# Results on density, bulk modulus, elastic constant C13 and shear modulus for crystals of space group P3m1

Below are the density, bulk modulus, elastic constant C13 and shear modulus of 16 crystals of space group P3m1. All values come from LDA calculations run in CP2K.

| crystal | density (g/cm³) | bulk modulus (GPa) | C13 (GPa) | shear modulus (GPa) |
|---|---|---|---|---|
| Mg2ZnCdO4 | 4.76 | 126 | 98.6 | 35 |
| Si3Sn2C | 4.62 | 86 | 43.5 | 49 |
| Al2InAsP2 | 3.79 | 77 | 41.8 | 40 |
| GaAlP2 | 3.31 | 89 | 41.4 | 51 |
| Al3As2P | 3.37 | 79 | 40.0 | 45 |
| Hg4TeSe3 | 8.19 | 53 | 38.3 | 14 |
| AlInAsP | 4.36 | 72 | 37.9 | 36 |
| AlGa2SbP2 | 4.33 | 74 | 36.4 | 42 |
| Al2InSbAs2 | 4.70 | 60 | 33.9 | 31 |
| Bi2SbS3 | 7.00 | 49 | 33.8 | 26 |
| Bi2SbTe3 | 7.88 | 44 | 31.2 | 26 |
| AlInSbAs | 5.04 | 58 | 29.4 | 29 |
| AlGa2Sb3 | 5.26 | 56 | 27.9 | 34 |
| Ca2PCl | 2.26 | 43 | 27.5 | 9 |
| SnSeS | 5.52 | 40 | 21.1 | 23 |
| TiMoSeS3 | 4.90 | 58 | 17.0 | 27 |

At 98.6 GPa, the elastic constant C13 of Mg2ZnCdO4 is the highest in the set, while TiMoSeS3 comes lowest with 17.0 GPa. Looking across the table, bulk modulus and elastic constant C13 tend to rise together, although the trend is not strict. The trend does not hold for TiMoSeS3 and Bi2SbTe3. Although TiMoSeS3 has the higher bulk modulus (58 GPa against 44 GPa), its elastic constant C13 is lower: 17.0 GPa against 31.2 GPa. Another exception concerns Al2InSbAs2 and Hg4TeSe3. With 60 GPa against 53 GPa, Al2InSbAs2 has the higher bulk modulus of the two, but its elastic constant C13 (33.9 GPa) is lower than that of Hg4TeSe3 (38.3 GPa). On average, the elastic constant C13 comes to 24.0 GPa for the 3 crystals that contain sulfur, against 40.6 GPa for the rest.